All 8 crystals of space group P4/mmm that contain oxygen in the table were calculated in Quantum ESPRESSO with PBEsol, and the volume per atom and net spin moment per atom given are the resulting values.

| crystal | volume per atom (Å³) | net moment per atom (μB) |
|---|---|---|
| Ca2TiMnO6 | 10.771 | 0.300 |
| Ca2TiRuO6 | 11.369 | 0.034 |
| Sr2TiVO6 | 11.457 | 0.056 |
| Ca2NbFeO6 | 11.591 | 0.264 |
| Ba2NbRuO6 | 13.137 | 0.104 |
| BaFeSn2O6 | 13.290 | 0.401 |
| Sr2CrAuO4 | 14.151 | 0.489 |
| Ba2MnCdO4 | 16.997 | 0.000 |

The volume per atom ranges from 10.771 Å³ for Ca2TiMnO6 up to 16.997 Å³ for Ba2MnCdO4. Knowing the volume per atom of a crystal in this table tells one little about its net spin moment per atom. Averaged over the 3 entries that contain titanium, the volume per atom comes to 11.199 Å³, against 13.833 Å³ for the remaining crystals.